**Computed lattice parameter a and elastic constant C12 of selected crystals of space group Fd-3m that contain oxygen**

We report calculated lattice parameter a and elastic constant C12 for 8 crystals of space group Fd-3m that contain oxygen. Calculations used PBE in the unnamed code.

| crystal | a (Å) | C12 (GPa) |
|---|---|---|
| AgPO3 | 9.290 | 153 |
| La2Si2O7 | 10.069 | 138 |
| VAgO3 | 9.970 | 131 |
| TaAgO3 | 10.528 | 96 |
| AgNbO3 | 10.518 | 93 |
| AgSbO3 | 10.430 | 88 |
| MnO2 | 8.121 | 74 |
| CsSe2O6 | 9.951 | 51 |

Among the listed crystals, lattice parameter a is largest for TaAgO3 (10.528 Å) and smallest for MnO2 (8.121 Å). Within this table, lattice parameter a does not follow elastic constant C12 in any evident way. The 5 crystals that contain silver have a mean lattice parameter a of 10.147 Å, against 9.380 Å for the remainder.